The table lists maximum atomic spin moment and maximum gap near the Fermi level for 13 point defects in crystals that contain zinc. All values were obtained from PBEsol calculations in VASP 6.6.1.

```
crystal    crystal structure                                                                 defect  max. spin moment of an atom (μB)  max. gap near the Fermi level (eV)
ZnO                 P4_2/mnm       P-doped, +3% biaxial strain in the (001) plane, cell of 32 atoms                             0.222                                0.24
ZnS                   P6_3mc                                                               6.25% Sb                             0.224                                1.21
Zn3SeS2                   R3                                             Bi-doped, cell of 24 atoms                             0.282                                1.70
MgZn4O5                 C2/m                                             Ni-doped, cell of 30 atoms                             1.513                                0.94
ZnAlGaO4                Imma                                             Li-doped, cell of 28 atoms                             0.101                                3.44
La2TiZnO6                R-3                                             Hf-doped, cell of 30 atoms                             0.425                                3.00
ZnSe             zinc blende                                       H interstitial, cell of 33 atoms                             0.213                                1.09
ZnBe3O4                I-42m  Zn vacancy, +0.5% biaxial strain in the (001) plane, cell of 39 atoms                             0.295                                4.19
ZnGeO3                   R-3                                             Cu-doped, cell of 40 atoms                             0.623                                1.20
ZnCN2                  I-42d                                             Ge-doped, cell of 32 atoms                             0.254                                1.58
ScZnAlO4                 R3m                                           Al vacancy, cell of 27 atoms                             0.289                                3.27
MgZnSi2O6                 R3                                                                7.14% V                             0.949                                2.36
MgZn2O3                I-4m2                                             Cu-doped, cell of 30 atoms                             0.558                                0.49
```

The largest maximum atomic spin moment in the table belongs to Ni-doped MgZn4O5 (1.513 μB), the smallest to Li-doped ZnAlGaO4 (0.101 μB). Within this table, maximum gap near the Fermi level gives little indication of maximum atomic spin moment. Crystals that contain magnesium (3 in total) have a mean maximum atomic spin moment of 1.007 μB, against 0.293 μB for the others.